### Tabulated maximum gap near the Fermi level and change in volume per atom of point defects in crystals that contain oxygen

Calculations with HSE06, carried out in VASP 6.6.1, provide the maximum gap near the Fermi level and change in volume per atom of the 10 point defects in crystals that contain oxygen listed below.

| crystal | crystal structure | defect | max. gap near the Fermi level (eV) | change in volume (%) |
|---|---|---|---|---|
| Sc2Si2O7 | C2/m | La-doped, cell of 33 atoms | 6.504 | 2.93 |
| CuScO2 | P6_3/mmc | Y-doped, cell of 32 atoms | 3.661 | 2.36 |
| TiO2 | I4_1/amd | 25% Pd | 2.717 | 0.81 |
| SiO2 | rutile | Pb-doped, cell of 48 atoms | 5.543 | 4.45 |
| YGaO3 | P6_3cm | Al-doped, cell of 30 atoms | 4.861 | -0.89 |
| MgO | rock salt | Na-doped, cell of 32 atoms | 6.425 | 1.70 |
| YVO4 | I4_1/amd | 25% Ta | 4.823 | 2.60 |
| ZrO2 | P2_1/c | Ni-doped, cell of 24 atoms | 2.575 | -2.64 |
| ZnO | zinc blende | 25% H | 3.236 | 1.08 |
| PbTiO3 | P4mm | 25% V | 3.303 | 0.90 |

At 6.504 eV, the maximum gap near the Fermi level of La-doped Sc2Si2O7 is the largest in this set. That of Ni-doped ZrO2, at 2.575 eV, is the smallest. A tendency is apparent: where the change in volume per atom is larger, the maximum gap near the Fermi level is usually larger as well. One exception is ZnO with 25% H, compared with Al-doped YGaO3. Although the change in volume per atom of ZnO with 25% H is larger (1.08 % against -0.89 %), its maximum gap near the Fermi level (3.236 eV) is smaller than that of Al-doped YGaO3 (4.861 eV).